## Density of states near the Fermi level and work function of films that contain germanium

Listed below are the density of states near the Fermi level and work function of 6 films that contain germanium. All values were obtained from optB88-vdW calculations in CP2K 2026.2. The structures used in these calculations had previously been relaxed with r2SCAN.

```
crystal          crystal structure    film  DOS within 0.2 eV of the Fermi level (states/eV per atom)  work function (eV)
TiPdGe(10-10)                P-62m  18.9 Å                                                       0.52                4.46
Pd6Si2Ge(10-10)              P-62m   5.7 Å                                                       0.31                4.80
PtGe(001)                     Pnma  15.2 Å                                                       0.36                4.79
NbWSi2Ge2(100)                C2/m   8.1 Å                                                       0.56                4.43
SrPd2Ge2(100)               I4/mmm   6.6 Å                                                       0.54                3.78
WSiGe(100)                    I4mm   6.5 Å                                                       0.74                4.91
```

With 4.91 eV, the work function of WSiGe(100) is the largest in the set. With 3.78 eV, that of SrPd2Ge2(100) is the smallest. Sorting the crystals by work function does not produce any clear ordering in density of states near the Fermi level. For the 3 crystals that contain silicon, the mean work function is 4.71 eV. For the remaining crystals it is 4.34 eV.